Results for crystals that contain oxygen: volume per atom and minimum direct gap

The following values of volume per atom and minimum direct gap were obtained from rev-vdW-DF2+U calculations in VASP 6.6.1 for 8 crystals that contain oxygen. The column of mean atomic mass requires no calculation, as it is determined by the formula.

```
crystal           structure  volume per atom (Å³)  mean atomic mass (u)  minimum direct gap (eV)
GeSiO3     cubic perovskite                  9.31                  29.7                     2.54
TiGeO3     cubic perovskite                 11.87                  33.7                     2.17
AlInCu2O4             P-3m1                 11.95                  41.6                     1.81
GaInCu2O4             P-3m1                 12.53                  47.0                     1.44
GeSnO3     cubic perovskite                 13.15                  47.9                     2.46
ScInCu2O4             P-3m1                 13.35                  43.9                     1.59
HfGeO3     cubic perovskite                 13.56                  59.8                     1.90
ZrGeO3     cubic perovskite                 13.94                  42.4                     1.85
```

- On the whole, a higher mean atomic mass goes together with a larger volume per atom in this table.
- An exception is found in GeSnO3 and ZrGeO3: although the mean atomic mass of GeSnO3 is higher (47.9 u against 42.4 u), its volume per atom is smaller than that of ZrGeO3 (13.15 Å³ against 13.94 Å³).
- For TiGeO3 11.87 Å³, ZrGeO3 13.94 Å³, HfGeO3 13.56 Å³, where one element is replaced by the next one down its group, the volume per atom does not follow a single direction.